## Results for crystals that contain tin: linear thermal expansion coefficient at 300 K, Debye temperature and volume per atom

The following table holds linear thermal expansion coefficient at 300 K, Debye temperature and volume per atom of 6 crystals that contain tin, as computed with PET-OMAD-S in UPET.

```
crystal                linear thermal expansion at 300 K (×10⁻⁶/K)  elastic Debye temperature (K)  volume per atom (Å³)
HfTiNi2Sn2 (P-4m2)                                              10                            351                 17.65
ScAuSn (half-Heusler)                                           11                            260                 22.00
Cd3SnS4 (P4/mmm)                                                18                            280                 20.59
LaSnPb2 (P4/mmm)                                                23                            118                 28.56
Sn3Te2S (P-3m1)                                                 25                            209                 28.30
CdSnSe2 (R-3m)                                                  21                            213                 24.32
```

The order by volume per atom is the exact reverse of the order by Debye temperature. Among these crystals, LaSnPb2 shows the largest volume per atom (28.56 Å³), while HfTiNi2Sn2 shows the smallest (17.65 Å³).